# Data brief: volume per atom and density of crystals of space group P-3m1

Each row is one of 16 crystals of space group P-3m1. The columns give volume per atom and density. Every value was calculated with PBE, using VASP. PBE tends to give slightly larger volumes than measured. The densities are correspondingly slightly too low.

| crystal | volume per atom (Å³) | density (g/cm³) |
|---|---|---|
| K2TiF6 | 15.56 | 2.846 |
| Cs4TaBiCl12 | 37.35 | 3.327 |
| GaAlN2 | 10.87 | 4.761 |
| CaNb2Sn3O9 | 15.30 | 5.252 |
| NiPd2Si6 | 15.41 | 5.270 |
| ZrHf2S6 | 20.18 | 5.857 |
| LuYAl2O6 | 11.70 | 5.873 |
| LiCuSn2 | 21.39 | 5.975 |
| LiAgSn2 | 23.37 | 6.257 |
| BaAg2O2 | 18.07 | 7.077 |
| Ag3Bi2AsSe6 | 24.07 | 7.418 |
| ZnPb2Te3 | 31.36 | 7.613 |
| Co5Ru | 11.50 | 9.526 |
| ZrHf | 22.92 | 9.768 |
| Au5PdSn6 | 23.15 | 10.780 |
| WMo3N4 | 10.15 | 10.793 |

There is no clear pattern between the density and the volume per atom in this data. Density is the mean atomic mass divided by the volume per atom. With mass in u and volume in Å³, multiplying by 1.6605 gives g/cm³. Compare Au5PdSn6 and WMo3N4. Their densities are 10.780 g/cm³ and 10.793 g/cm³, nearly equal. Their volumes per atom are 23.15 Å³ and 10.15 Å³, clearly apart. No crystal here exceeds WMo3N4 in density, at 10.793 g/cm³. None falls below K2TiF6, at 2.846 g/cm³.